PET-OMat-S calculations in UPET give the outward shift of the neighbours, defect formation energy and maximum shift of a host atom shown below for 10 point defects in crystals that contain tungsten.

| crystal | crystal structure | defect | mean outward shift of neighbours (Å) | defect formation energy (eV) | max. shift of a host atom (Å) |
|---|---|---|---|---|---|
| WMo | C2/m | W-on-Mo antisite (next to 4 Mo and 4 W), cell of 24 atoms | 0.002 | 0.007 | 0.00 |
| TaWN2 | Pmm2 | W-on-Ta antisite, cell of 32 atoms | −0.012 | 2.047 | 0.02 |
| WSeS | – | W-on-S antisite, sheet, cell of 36 atoms | 0.017 | 6.077 | 0.04 |
| W2MoS6 | – | W vacancy (site 1 of 2), sheet, cell of 26 atoms | 0.018 | 6.077 | 0.05 |
| NbWMoSi6 | Fmm2 | Si vacancy (next to 1 Mo, 3 Nb, 5 Si and 1 W), cell of 26 atoms | 0.014 | 2.536 | 0.08 |
| WP2 | C2/m | P vacancy (6-fold site), cell of 35 atoms | −0.014 | 1.371 | 0.11 |
| HfWC | P3m1 | W vacancy, cell of 26 atoms | 0.081 | 3.685 | 0.11 |
| WMoSi4 | Cmmm | Si vacancy (next to 3 Mo, 5 Si and 2 W), cell of 47 atoms | −0.016 | 2.013 | 0.13 |
| TiWSi3C5 | P3m1 | C vacancy (next to 3 Si and 1 W), cell of 39 atoms | −0.127 | 1.705 | 0.37 |
| TaW2MoN4 | P3m1 | Ta vacancy, cell of 31 atoms | −0.246 | 1.328 | 1.49 |

Where the defect formation energy is higher, the outward shift of the neighbours is usually larger too. Compared with the W-on-Mo antisite in WMo, the Si vacancy in WMoSi4 has a higher defect formation energy (2.013 eV, 0.007 eV) and still a smaller outward shift of the neighbours (−0.016 Å, 0.002 Å). All defects are neutral. Their energies refer to atoms exchanged with the pure elements.